We report bulk modulus and Young's modulus of 18 crystals of space group Pmm2, all computed with PBEsol using the unnamed code.

```
crystal	bulk modulus (GPa)	Young's modulus (GPa)
Al3InSbAsP2	69	91
AlGa3Bi3As	47	61
CaZrTiPbO6	111	102
AlInAsP	70	90
AgIrWMo	281	332
Si7Ge	91	148
ZrNb3N4	319	481
In6Sb5P	46	56
HfTi2Pb3O9	109	97
GaIn3Sb3N	56	51
AlGaSbAs	60	87
TaMoCN	364	621
Nb3MoN4	350	501
Ti2VWSi4	174	141
AlGa3SbP3	75	111
TaMoN2	366	518
WMoSiN	270	266
TiNb3N4	328	498
```

A higher bulk modulus tends to go with a higher Young's modulus. The trend does not hold for CaZrTiPbO6 and Si7Ge: with a higher bulk modulus (111 GPa against 91 GPa), CaZrTiPbO6 has a lower Young's modulus (102 GPa against 148 GPa). A further exception is HfTi2Pb3O9: its bulk modulus is higher than that of AlGa3SbP3 (109 GPa vs. 75 GPa), yet its Young's modulus is lower (97 GPa vs. 111 GPa). The bulk modulus is highest for TaMoN2, at 366 GPa, and lowest for In6Sb5P, at 46 GPa.